Band gap and formation energy for a set of crystals that contain selenium

The table lists band gap and formation energy for 11 crystals that contain selenium. All values were calculated with r2SCAN in GPAW.

| crystal | band gap (eV) | formation energy (eV/atom) |
|---|---|---|
| VCu3Se4 (I-43m) | 0.00 | -0.0685 |
| Mg3Cd3SeS5 (P3m1) | 2.06 | -1.2057 |
| Zn2CdHg5Se4S4 (Amm2) | 0.25 | -0.4778 |
| CsLuSeS (P2/m) | 2.22 | -2.0224 |
| NbVMo2Se8 (P2/m) | 0.00 | -0.5645 |
| ZnCu2GeSe2S2 (Pmn2_1) | 0.62 | -0.5096 |
| Zn6TeSe3S2 (Pm) | 1.48 | -0.8286 |
| FeCo2Se4 (C2/m) | 0.00 | -0.3005 |
| Sn4Te3Se (P4/mmm) | 0.00 | -0.2752 |
| Cd5Hg3SeS7 (P3m1) | 0.50 | -0.5996 |
| HfSiSe (P4/nmm) | 0.00 | -1.1013 |

On the whole, band gap runs against formation energy: where the formation energy is higher, the band gap tends to be smaller. ZnCu2GeSe2S2 and HfSiSe go against this: ZnCu2GeSe2S2 has the higher formation energy of the two (-0.5096 eV/atom against -1.1013 eV/atom), yet its band gap is larger, 0.62 eV against 0.00 eV. For the 6 entries that contain sulfur, the mean band gap comes to 1.19 eV, while the rest come to 0.00 eV.